### A look at Young's modulus, density and formation energy in crystals that contain indium

Calculations with PET-OMAD-S, run in UPET, supplied the Young's modulus, density and formation energy of the 8 crystals that contain indium collected in the table below.

| crystal | Young's modulus (GPa) | density (g/cm³) | formation energy (eV/atom) |
|---|---|---|---|
| Al6In (C2/m) | 49.6 | 3.733 | 0.08 |
| In5BiSb4 (I-4m2) | 53.8 | 5.994 | −0.05 |
| Al2GaInSb4 (Pmm2) | 63.4 | 4.984 | −0.10 |
| InP (wurtzite) | 77.6 | 4.761 | −0.20 |
| AlIn4P5 (Cm) | 83.6 | 4.383 | −0.27 |
| AlGa2In3P6 (Cm) | 90.0 | 4.238 | −0.30 |
| Al2InAsP2 (Cm) | 90.2 | 3.718 | −0.41 |
| Sc4InB2N7 (Cm) | 176.6 | 4.327 | −1.10 |

Of all the crystals listed, Sc4InB2N7 has the highest Young's modulus, namely 176.6 GPa, and Al6In the lowest, namely 49.6 GPa. The ranking by formation energy is a perfect mirror image of the ranking by Young's modulus here.